### Surface energy and mean nearest-neighbour distance for films with (11-20) faces

Covered here: 14 films with (11-20) faces, each with its surface energy and mean nearest-neighbour distance as calculated by MACE-MPA-0 in MACE.

| crystal | crystal structure | film | surface energy (J/m²) | mean nearest-neighbour distance (Å) |
|---|---|---|---|---|
| BaMnO3(11-20) | P6_3/mmc | 8.6 Å | 0.861 | 2.078 |
| NbN(11-20) | WC type | 5.8 Å | 2.380 | 2.119 |
| Zn5TeSe2S2(11-20) | R3m | 4.0 Å | 0.188 | 2.360 |
| FeSe(11-20) | NiAs type | 7.7 Å | 0.185 | 2.463 |
| CoRh(11-20) | R-3m | 3.9 Å | 2.252 | 2.478 |
| Cd4HgS5(11-20) | R3m | 4.1 Å | 0.229 | 2.492 |
| AlGaIn3As5(11-20) | R3m | 8.4 Å | 0.457 | 2.543 |
| PtTe2(11-20) | CdI2 type | 4.1 Å | 0.455 | 2.588 |
| Al2CuAg(11-20) | R3m | 7.2 Å | 0.948 | 2.591 |
| Al6Ni(11-20) | R-3m | 5.6 Å | 1.053 | 2.594 |
| IrRu(11-20) | WC type | 5.5 Å | 3.180 | 2.610 |
| GeSnTeSe(11-20) | R3m | 10.5 Å | 0.285 | 2.722 |
| TiMnSb2(11-20) | P-3m1 | 8.0 Å | 0.981 | 2.733 |
| Sb(11-20) | R-3m | 4.4 Å | 0.259 | 2.908 |

- Between mean nearest-neighbour distance and surface energy, the table shows no evident link.
- CoRh(11-20) and Cd4HgS5(11-20) have nearly the same mean nearest-neighbour distance (2.478 Å and 2.492 Å) but clearly different surface energy: 2.252 J/m² against 0.229 J/m².
- Splitting the table, the 3 crystals that contain selenium average 0.219 J/m² in surface energy, while the others average 1.187 J/m².
- Among all entries, IrRu(11-20) shows the highest surface energy (3.180 J/m²) and FeSe(11-20) the lowest (0.185 J/m²).